Maximum atomic spin moment and maximum zone-centre phonon frequency without LO shift for crystals that contain nitrogen

For 8 crystals that contain nitrogen I ran PBE calculations in the unnamed code. The table gives the resulting maximum atomic spin moment and maximum zone-centre phonon frequency without LO shift.

```
crystal	structure	max. spin moment of an atom (μB)	max. phonon at Γ, no LO shift (cm⁻¹)
Sc6Cr2CN	Fm-3m	3.894	450.1
ZrCrN2	P-3m1	2.071	551.0
Cr2CN	P4/mmm	1.797	555.9
Nb3Cr2N5	C2/m	2.175	562.7
Cr3InN4	Pm-3m	2.522	636.6
V3InN4	Pm-3m	1.065	642.8
Nb3CrC2N2	P-6m2	1.669	718.3
VNCl	Cmmm	0.753	753.4
```

Where the maximum atomic spin moment is larger, the maximum zone-centre phonon frequency without LO shift is mostly lower. Compare Cr3InN4 and ZrCrN2. The maximum atomic spin moment of Cr3InN4 is larger (2.522 μB against 2.071 μB), but its maximum zone-centre phonon frequency without LO shift, 636.6 cm⁻¹, is higher than that of ZrCrN2, 551.0 cm⁻¹. The maximum atomic spin moment is largest for Sc6Cr2CN, with 3.894 μB, and smallest for VNCl, with 0.753 μB.